This table covers 12 crystals that contain selenium. For each, the minimum direct gap and effective hole mass were computed with LDA. VASP was used. The crystal structures were relaxed beforehand with PBE+D3(BJ). This is a different method.

```
crystal    structure  minimum direct gap (eV)  hole mass (mₑ)
CdSe5         Pmn2_1                    0.419            0.69
Hf3Se2S4          Cm                    0.631            0.36
SnSeS             Cm                    0.711            0.74
InBiSe3          R3m                    0.740            0.36
Mo4Te3Se5         Pm                    0.842            1.34
Sn4Se3S5          Pm                    0.891            0.76
Al4TeSeS2       P3m1                    0.932            0.30
WMoSeS3         P3m1                    1.065            0.74
MoTeSe            Pm                    1.067            1.31
W2SeS3            Cm                    1.479            0.68
Sc2SeS2        P-3m1                    1.479            1.18
Al2SeS         P-6m2                    2.222            0.47
```

In this table, no clear relation is seen between minimum direct gap and effective hole mass. A close pair in minimum direct gap is formed by WMoSeS3 and MoTeSe, with 1.065 eV and 1.067 eV. In effective hole mass they are clearly apart: 0.74 mₑ and 1.31 mₑ. The minimum direct gap ranges from 0.419 eV for CdSe5 to 2.222 eV for Al2SeS.